Results for crystals that contain aluminium: density of states near the Fermi level and formation energy

I calculated the density of states near the Fermi level and formation energy of 11 crystals that contain aluminium with PBE+D3(BJ), using Quantum ESPRESSO 7.5, and the values are collected below.

```
crystal,structure,DOS within 0.2 eV of the Fermi level (states/eV per atom),formation energy (eV/atom)
CaAl2Ge2,P-3m1,0.12,-0.41
AlGaTeSe2,R3m,0.25,-0.49
AlB3AsN3,P3m1,0.11,-0.76
AlAgTe2,Amm2,0.24,-0.09
NaAlTe2,Amm2,0.39,-0.43
AlBP2,P-3m1,0.32,0.06
AlBSb2,P-3m1,0.39,0.37
AlInTe3,Cm,0.28,-0.27
AlSb,R-3m,0.43,0.19
Al2Bi2Te3,R-3m,0.28,-0.23
AlGa,CsCl type,0.42,0.08
```

Broadly, the density of states near the Fermi level rises with the formation energy across the table, though not in every case. AlAgTe2 and NaAlTe2 go against this. AlAgTe2 has the higher formation energy of the two (-0.09 eV/atom against -0.43 eV/atom), but its density of states near the Fermi level of 0.24 states/eV per atom is lower than the 0.39 states/eV per atom of NaAlTe2. Of all entries, AlSb shows the highest density of states near the Fermi level, at 0.43 states/eV per atom, while the lowest density of states near the Fermi level belongs to AlB3AsN3, at 0.11 states/eV per atom.